## Calculated work function, mean nearest-neighbour distance and surface energy of films that contain yttrium

Calculations with PBEsol in GPAW provided the work function, mean nearest-neighbour distance and surface energy of 16 films that contain yttrium, which are summarized in the table below.

| crystal | crystal structure | film | work function (eV) | mean nearest-neighbour distance (Å) | surface energy (J/m²) |
|---|---|---|---|---|---|
| YAgSi(10-10) | P-62m | 18.0 Å | 2.969 | 2.732 | 1.68 |
| YS(001) | rock salt | 5.5 Å | 2.734 | 2.727 | 0.64 |
| YTiGe(100) | P4/nmm | 10.0 Å | 3.638 | 2.750 | 1.73 |
| YIn3(111) | Cu3Au type | 7.9 Å | 3.981 | 3.153 | 0.87 |
| YAlSi(110) | Cmcm | 7.4 Å | 3.949 | 2.677 | 1.60 |
| YCo2Ge2(100) | I4/mmm | 7.8 Å | 4.318 | 2.413 | 2.00 |
| YBi(001) | rock salt | 12.5 Å | 4.098 | 3.077 | 0.57 |
| YAl3(0001) | P6_3/mmc | 4.6 Å | 3.670 | 2.752 | 1.27 |
| YGaPt(10-10) | P-62m | 6.3 Å | 3.143 | 2.681 | 1.64 |
| YAs(001) | rock salt | 11.7 Å | 4.064 | 2.834 | 0.78 |
| YSc(11-20) | WC type | 6.9 Å | 3.013 | 3.219 | 1.16 |
| Y2AlSi2(100) | Immm | 8.1 Å | 3.686 | 2.653 | 1.58 |
| NaYBi(001) | I4/mmm | 8.3 Å | 3.144 | 3.299 | 0.21 |
| Y2TeO2(100) | I4/mmm | 9.7 Å | 3.401 | 2.374 | 1.33 |
| YRu2Si2(100) | I4/mmm | 6.2 Å | 4.442 | 2.492 | 2.43 |
| YB2C2(101) | P4/mbm | 5.8 Å | 3.509 | 1.683 | 2.15 |

The surface energy ranges from 0.21 J/m² for NaYBi(001) to 2.43 J/m² for YRu2Si2(100). When the crystals are compared pairwise, the one with the larger mean nearest-neighbour distance mostly has the lower surface energy.

Against this trend, YTiGe(100) has a larger mean nearest-neighbour distance than Y2TeO2(100) (2.750 Å versus 2.374 Å), and still the surface energy of YTiGe(100) is higher: 1.73 J/m² against 1.33 J/m². Although YS(001) and YTiGe(100) are very close in mean nearest-neighbour distance, at 2.727 Å and 2.750 Å, their values of the surface energy, 0.64 J/m² and 1.73 J/m², are clearly apart. Crystals that contain silicon, of which there are 4, show a mean surface energy of 1.82 J/m², while the other crystals average 1.20 J/m².